## Computed minimum optical phonon frequency and maximum zone-centre phonon frequency without LO shift across crystals of space group P4/mmm

Calculations with MACE-MPA-0+D3(BJ) in MACE provided the minimum optical phonon frequency and maximum zone-centre phonon frequency without LO shift of 12 crystals of space group P4/mmm, which are summarized in the table below. The mean atomic mass listed in the table is not a calculated result. It follows directly from the chemical formula.

```
crystal,mean atomic mass (u),min. optical phonon at Γ (cm⁻¹),"max. phonon at Γ, no LO shift (cm⁻¹)"
TiPbTeO2,83,-441.25,316.0
Ba2TiSnO6,54,-232.13,668.2
ScNbPb2O6,65,-191.54,733.9
ZrTiPb2O6,65,-199.62,738.3
NaZr2BiO6,51,-174.15,790.8
LiZr2BiO6,49,-247.73,790.9
La2ZnPbO6,65,-202.15,796.6
CaTi2SnO6,35,-180.97,797.6
BaSr2Zr3O9,49,-66.40,812.0
Sr3HfTi2O9,45,-167.68,824.9
BaZrAl2O6,38,-213.46,851.0
K2CaH2Br2,40,41.60,1115.4
```

The mean atomic mass and the maximum zone-centre phonon frequency without LO shift tend to move in opposite directions: a higher mean atomic mass usually comes with a lower maximum zone-centre phonon frequency without LO shift. Not every pair follows the rule. For ZrTiPb2O6 the mean atomic mass is 65 u and for Ba2TiSnO6 it is 54 u, yet the maximum zone-centre phonon frequency without LO shift of ZrTiPb2O6 (738.3 cm⁻¹) is higher than that of Ba2TiSnO6 (668.2 cm⁻¹).

A few frequencies in this table may be negative. These are imaginary frequencies, and their presence means the structure would not remain stable in the form shown.